Results for crystals of two elements: Fermi velocity and net spin moment per atom

The following table gives the Fermi velocity and net spin moment per atom for 12 crystals of two elements. The values are results of rSCAN calculations run in VASP. The underlying structures are those obtained from an earlier relaxation with PBE.

```
crystal,mean Fermi velocity (×10⁵ m/s),net moment per atom (μB)
TaMn (Cmmm),4.2,0.9
CoCu (R-3m),5.3,0.9
CoAg (R-3m),5.4,0.9
MnW (Cmmm),4.5,1.0
NbMn (Cmmm),4.5,1.1
CoPd (R-3m),3.6,1.1
Co3Pd (R-3m),3.3,1.5
Co3Rh (P-6m2),3.7,1.6
Co3Rh (Cmmm),3.8,1.7
Co3Rh (Cu3Au type),4.0,1.7
FeNi (CsCl type),2.9,1.9
Tb3Al (Cu3Au type),2.2,4.9
```

Among the entries, CoAg has the highest Fermi velocity, at 5.4 ×10⁵ m/s, and Tb3Al has the lowest Fermi velocity, at 2.2 ×10⁵ m/s. The Fermi velocity and the net spin moment per atom show a broad tendency to run in opposite directions. Crystals with a higher Fermi velocity mostly have a smaller net spin moment per atom. The trend does not hold for all pairs. The Fermi velocity of Co3Rh (Cu3Au type) is higher than that of CoPd (4.0 ×10⁵ m/s against 3.6 ×10⁵ m/s), but its net spin moment per atom is larger (1.7 μB against 1.1 μB).